Here 6 crystals of space group Pmm2 that contain oxygen appear with their minimum optical phonon frequency, band gap, mean nearest-neighbour distance and maximum zone-centre phonon frequency without LO shift, each computed with PBEsol using the unnamed plane-wave code.

| crystal | min. optical phonon at Γ (cm⁻¹) | band gap (eV) | mean nearest-neighbour distance (Å) | max. phonon at Γ, no LO shift (cm⁻¹) |
|---|---|---|---|---|
| Ta2NbSbO10 | 33.72 | 0.92 | 1.93 | 861.2 |
| ZrNbGe2O6 | -158.81 | 0.00 | 1.99 | 731.3 |
| Ti2SnPb3O9 | 39.09 | 2.00 | 2.03 | 746.0 |
| BaZr2SnO6 | 44.94 | 2.78 | 2.15 | 697.1 |
| Ca2TaBiO6 | -138.55 | 1.57 | 2.04 | 800.9 |
| ZrHfPb2O6 | -56.78 | 2.14 | 2.13 | 725.4 |

Of all entries, BaZr2SnO6 reaches the largest band gap (2.78 eV), while ZrNbGe2O6 stays at the smallest (0.00 eV). The table shows a tendency for the mean nearest-neighbour distance to increase with the band gap. Ta2NbSbO10 and ZrNbGe2O6 go against this tendency: Ta2NbSbO10 has the larger band gap (0.92 eV against 0.00 eV), yet its mean nearest-neighbour distance is smaller (1.93 Å against 1.99 Å). Some frequencies in the table carry a minus sign. The sign stands for an imaginary frequency, and an imaginary frequency means that this form of the structure is not stable.